Results for crystals of space group P-6m2 that contain carbon: mean nearest-neighbour distance and formation energy

UPET 0.3.1 calculations at the PET-MAD-S 1.6 level provide the mean nearest-neighbour distance and formation energy listed here for 10 crystals of space group P-6m2 that contain carbon.

| crystal | mean nearest-neighbour distance (Å) | formation energy (eV/atom) |
|---|---|---|
| Ti4InSnC2 | 2.35 | -0.83 |
| TaNbRuC | 2.33 | -0.48 |
| Ta4NbC5 | 2.27 | -0.30 |
| Ti6AlSiC4 | 2.22 | -0.95 |
| TiTa2CN2 | 2.20 | -1.16 |
| WMoC2 | 2.20 | -0.21 |
| TaNb2C3 | 2.13 | -0.59 |
| TaWMo2C4 | 2.09 | -0.14 |
| Nb3VC2N2 | 2.08 | -0.83 |
| TiNbCN | 2.08 | -1.09 |

There is no clear link between formation energy and mean nearest-neighbour distance among these crystals.